Calculated mean nearest-neighbour distance and net spin moment per atom for 8 films that contain iron follow. Method: LDA, program: VASP.

```
crystal,crystal structure,film,mean nearest-neighbour distance (Å),net moment per atom (μB)
RbFeMo2O8(10-10),P-3m1,4.9 Å,1.780,0.21
Cr3Fe2(100),C2/m,5.7 Å,2.237,0.39
Fe2CoNi2Rh(100),–,"12 Å, Rh at the surface",2.401,0.96
FeCoRuSi(110),F-43m,8.0 Å,2.391,0.99
FeNi2Pt(110),Pmmm,6.2 Å,2.455,1.13
FeNi3(111),Cu3Au type,6.0 Å,2.411,1.16
Fe3Ge(0001),P6_3/mmc,8.1 Å,2.426,1.23
FeNi(0001),–,"8 Å, Fe at the surface",2.412,1.38
```

Net spin moment per atom ranges from 0.21 μB for RbFeMo2O8(10-10) to 1.38 μB for FeNi(0001). Mean nearest-neighbour distance and net spin moment per atom tend to rise together: where mean nearest-neighbour distance is larger, net spin moment per atom is usually larger. An exception: FeNi2Pt(110) has a larger mean nearest-neighbour distance than FeNi(0001) (2.455 Å, 2.412 Å), while its net spin moment per atom of 1.13 μB is smaller than the 1.38 μB of FeNi(0001). Averaged over the 4 crystals that contain nickel, net spin moment per atom is 1.16 μB. Over the remaining crystals it is 0.70 μB.